**Calculated maximum atomic spin moment and gap between filled and empty levels of point defects in crystals that contain aluminium**

For this exercise we take 6 point defects in crystals that contain aluminium and tabulate their maximum atomic spin moment and gap between filled and empty levels, values that were calculated with LDA using CP2K 2026.2. The crystal structures used here had been relaxed beforehand with another method, PBEsol.

| crystal | crystal structure | defect | max. spin moment of an atom (μB) | gap between filled and empty levels (eV) |
|---|---|---|---|---|
| AlPO4 | I-4 | P vacancy, −1.5% biaxial strain in the (001) plane, cell of 47 atoms | 1.209 | 1.15 |
| AlGaO3 | C2/m | 16.7% Ti | 0.938 | 0.00 |
| AlGa2BN4 | Pm | B vacancy, cell of 31 atoms | 0.685 | 0.09 |
| AlN | wurtzite | Al vacancy, cell of 35 atoms | 0.663 | 0.32 |
| ScAl2GaO6 | R3 | Ge-doped, cell of 40 atoms | 0.506 | 0.04 |
| AlGaInP3 | C2 | In vacancy (site 2 of 2), cell of 35 atoms | 0.332 | 0.10 |

Sorting the crystals by maximum atomic spin moment leaves the gap between filled and empty levels scattered, so within this table the two are not clearly related. Of all the crystals in the table, the P vacancy in AlPO4 has the largest gap between filled and empty levels, 1.15 eV, and AlGaO3 with 16.7% Ti the smallest, 0.00 eV.